Volume per atom, minimum direct gap and density for a set of crystals that contain chlorine

Calculations with rVV10 in VASP gave the volume per atom, minimum direct gap and density of 9 crystals that contain chlorine, which are collected in this table.

| crystal | structure | volume per atom (Å³) | minimum direct gap (eV) | density (g/cm³) |
|---|---|---|---|---|
| H5C9Cl | P-1 | 10.135 | 1.125 | 1.623 |
| C8NCl4 | P-1 | 15.475 | 1.112 | 2.079 |
| As2H2C9S2Cl2 | P-1 | 15.781 | 0.863 | 2.445 |
| CrCl3 | R-3 | 22.184 | 1.940 | 2.963 |
| GeCl2 | CdI2 type | 25.772 | 2.520 | 3.083 |
| Sc2CCl2 | P-3m1 | 18.286 | 1.120 | 3.139 |
| SrPbPCl | Pmm2 | 38.842 | 1.031 | 3.861 |
| HfCl4 | P2/c | 26.692 | 3.803 | 3.985 |
| Tl2ICl | Amm2 | 36.076 | 1.497 | 6.572 |

- Where the density was higher, the volume per atom was usually larger too.
- Sc2CCl2 and CrCl3 went against this. With a density of 3.139 g/cm³, Sc2CCl2 exceeded CrCl3, at 2.963 g/cm³, yet the volume per atom of Sc2CCl2 was 18.286 Å³ and thus smaller than the 22.184 Å³ of CrCl3.
- In these data, density equals the mean atomic mass in u over the volume per atom in Å³. Multiplying by 1.6605 gave the values in g/cm³.
- Of the crystals in the table, Tl2ICl had the highest density, at 6.572 g/cm³, and H5C9Cl the lowest, at 1.623 g/cm³.